Computed maximum atomic spin moment and surface energy of selected films with (110) faces

The following table summarises maximum atomic spin moment and surface energy for 12 films with (110) faces. The values were computed in VASP 6.6.1 at the PBE level.

```
crystal         crystal structure    film  max. spin moment of an atom (μB)  surface energy (J/m²)
FeH4Cl2O2(110)               C2/m  11.5 Å                             3.569                    0.1
NaCr2S4(110)                 P2/m  11.9 Å                             2.760                    0.4
CoCu2(110)               fluorite   9.8 Å                             1.825                    1.1
CoNi2Cu3(110)                Pmmm   4.1 Å                             1.843                    1.6
CoMoSi(110)          half-Heusler   7.8 Å                             0.000                    1.8
Fe2CoPd(110)               P4/mmm   3.9 Å                             2.982                    1.9
AlFe(110)               CsCl type  10.2 Å                             1.966                    1.9
Fe2CoCu(110)                 Pmmm   8.3 Å                             2.752                    2.0
MnGaCo2(110)              Heusler   4.0 Å                             3.615                    2.0
Mn2FeCo(110)                F-43m   4.0 Å                             3.749                    2.3
Fe(110)                       bcc  16.0 Å                             2.583                    2.4
Co3Ir(110)                 Cmc2_1   4.4 Å                             1.942                    2.6
```

The maximum atomic spin moment and the surface energy do not appear to be related in any clear way here. Of the crystals listed, Co3Ir(110) has the highest surface energy, at 2.6 J/m², and FeH4Cl2O2(110) the lowest, at 0.1 J/m².